For 6 crystals that contain gold I have computed the mean nearest-neighbour distance, shear modulus, Fermi velocity and bulk modulus with LDA, using Quantum ESPRESSO 7.5. The results are collected in the table below.

```
crystal,mean nearest-neighbour distance (Å),shear modulus (GPa),mean Fermi velocity (×10⁵ m/s),bulk modulus (GPa)
ZrAu2 (I4/mmm),2.8589,38,2.5,181.8
HfAu2 (I4/mmm),2.8455,42,3.0,193.3
AuBr (rock salt),2.7816,4,5.5,79.4
YAu2 (I4/mmm),2.9498,46,6.7,127.9
Li3Au (Fm-3m),2.6390,12,7.2,43.4
MgAu (CsCl type),2.7856,35,13.1,103.3
```

On the whole, crystals with a higher bulk modulus have a lower Fermi velocity, although there are exceptions. Consider HfAu2 and ZrAu2. The bulk modulus is 193.3 GPa for HfAu2 and 181.8 GPa for ZrAu2, so HfAu2 has the higher bulk modulus. Its Fermi velocity, however, is higher: 3.0 ×10⁵ m/s, as against 2.5 ×10⁵ m/s.